Table of defect formation energy, maximum shift of a host atom and outward shift of the neighbours for point defects in crystals that contain sulfur

The following table covers 11 point defects in crystals that contain sulfur. The defect formation energy, maximum shift of a host atom and outward shift of the neighbours given there were calculated in Quantum ESPRESSO with PBE.

| crystal | crystal structure | defect | defect formation energy (eV) | max. shift of a host atom (Å) | mean outward shift of neighbours (Å) |
|---|---|---|---|---|---|
| LiCrSeS | R3m | S-on-Se antisite, cell of 28 atoms | -0.312 | 0.1 | -0.07 |
| GaInS3 | R32 | Ga-on-In antisite, cell of 30 atoms | 0.131 | 0.1 | -0.10 |
| TiSnSeS3 | Ima2 | Sn-on-Se antisite, cell of 24 atoms | 0.253 | 0.5 | 0.28 |
| HfSn3S8 | R-3m | S vacancy (next to 1 Hf and 2 Sn), cell of 23 atoms | 1.123 | 0.5 | 0.16 |
| TiSn3S8 | R-3m | Sn vacancy, cell of 23 atoms | 1.758 | 0.9 | -0.15 |
| ZnHgS2 | P3m1 | Hg vacancy (site 3 of 3), cell of 35 atoms | 2.180 | 0.3 | -0.20 |
| SnS2 | Fd-3m | Sn-on-S antisite, cell of 24 atoms | 2.237 | 0.6 | 0.03 |
| Co3Sn2S2 | R-3m | S vacancy, cell of 27 atoms | 2.300 | 0.2 | -0.03 |
| ZnCdSeS | Pmm2 | S vacancy, cell of 31 atoms | 2.610 | 0.7 | -0.07 |
| Cd2SeS | P-4m2 | Cd vacancy, cell of 31 atoms | 3.605 | 0.2 | -0.12 |
| Zn2CdS3 | P3m1 | Zn vacancy (site 1 of 4), cell of 35 atoms | 3.996 | 0.2 | 0.00 |

In this table, the maximum shift of a host atom and the defect formation energy do not appear to be related in any clear way. Taking separately the 5 crystals that contain tin, I find a mean maximum shift of a host atom of 0.5 Å, compared with 0.3 Å for the other crystals.

The defects are neutral, and their energies refer to atoms exchanged with the pure elements.